A survey of change in volume per atom and maximum gap near the Fermi level in iodine-doped crystals that contain sulfur

Below, 13 iodine-doped crystals that contain sulfur are compared by their change in volume per atom and maximum gap near the Fermi level, each calculated with r2SCAN as implemented in the unnamed code.

```
crystal       crystal structure                     defect  change in volume (%)  max. gap near the Fermi level (eV)
ZnHgSeS                    Pmm2  I-doped, cell of 32 atoms                 3.026                                0.47
RuS2                       Pa-3  I-doped, cell of 48 atoms                 1.652                                0.50
Sb4Te4SeS                    P1  I-doped, cell of 30 atoms                 2.700                                0.76
Pb4TeS3                    Amm2  I-doped, cell of 32 atoms                 1.849                                0.79
Cu3AsS4                  Pmn2_1  I-doped, cell of 32 atoms                 3.684                                1.05
Cd2SeS                    P-4m2  I-doped, cell of 32 atoms                 3.680                                1.21
Y4Te4SeS                   Imm2  I-doped, cell of 30 atoms                 0.151                                1.24
Mg4ZnHgSe2S4                 Cm  I-doped, cell of 24 atoms                 4.575                                1.46
ThS2                       Pnma  I-doped, cell of 24 atoms                 3.359                                1.50
CdS                    wurtzite  I-doped, cell of 48 atoms                 2.446                                1.59
ZnCd2S3                    Imm2  I-doped, cell of 30 atoms                 4.398                                1.72
Ga2TeS2                  I4_1md  I-doped, cell of 30 atoms                 1.767                                1.97
CaLa2S4                   I-42d  I-doped, cell of 28 atoms                 2.596                                2.47
```

The change in volume per atom does not follow the maximum gap near the Fermi level in any clear way across this set. The 4 crystals that contain tellurium have a mean change in volume per atom of 1.617 %, compared with 3.268 % for the rest.